# Notes on crystals of space group I4/mmm that contain aluminium: Young's modulus, lattice parameter a and elastic constant C44

Calculations with r2SCAN in VASP 6.6.1 give the Young's modulus, lattice parameter a and elastic constant C44 of 10 crystals of space group I4/mmm that contain aluminium. The table collects the results.

```
crystal      Young's modulus (GPa)   a (Å)  C44 (GPa)
Al4Co2RhRu                  334.47  4.1212     141.42
NbAl5Pt2                    184.99  4.0720      90.21
Sc2Al4FeGe2                 154.37  4.0198      56.47
Al4Co2AgRu                  257.08  4.0067     117.85
NbAl5Ni2                    241.28  3.9424     115.13
VAl3                        260.97  3.7420     115.75
Al2Ru                       329.43  3.1235     182.94
Sc2AlN3                     404.58  3.1192     194.32
V2Al                        243.63  3.1126     124.57
AlCu2                       134.54  3.0032     111.18
```

Crystals with a higher Young's modulus tend to have a higher elastic constant C44 as well. The rule is not strict. Not every pair follows this. VAl3 has a Young's modulus of 260.97 GPa, and V2Al one of 243.63 GPa. The elastic constant C44 of VAl3 is lower, however, at 115.75 GPa compared with 124.57 GPa. The Young's modulus reaches its maximum for Sc2AlN3 and its minimum for AlCu2. The two values are 404.58 GPa and 134.54 GPa.